For 8 point defects in crystals that contain oxygen, the maximum atomic spin moment and gap between filled and empty levels were calculated with HSE06@PBE using GPAW. The results are collected in the following table. The crystal structures had been relaxed with PBE beforehand.

| crystal | crystal structure | defect | max. spin moment of an atom (μB) | gap between filled and empty levels (eV) |
|---|---|---|---|---|
| HfSn3O8 | P2/m | 6.25% N | 0.31 | 3.0 |
| ZnAl2O4 | spinel | H interstitial, cell of 29 atoms | 0.20 | 2.0 |
| Al2O3 | Pnnm | 8.33% P | 0.29 | 1.9 |
| YTaO4 | P2/c | 6.25% N | 0.22 | 2.2 |
| ZrHfO4 | P-4m2 | Bi-doped, cell of 24 atoms | 0.16 | 0.9 |
| TaNbO5 | Pmc2_1 | 10% N | 0.28 | 1.5 |
| Zn2SiO4 | I-42d | Au-doped, cell of 28 atoms | 0.44 | 1.7 |
| ZnCdW2O8 | P2 | 12.5% N | 0.27 | 2.2 |

The largest maximum atomic spin moment in the table belongs to Au-doped Zn2SiO4 (0.44 μB), whereas the smallest maximum atomic spin moment is found for Bi-doped ZrHfO4 (0.16 μB). Knowledge of the maximum atomic spin moment of a crystal in this table gives little indication of its gap between filled and empty levels.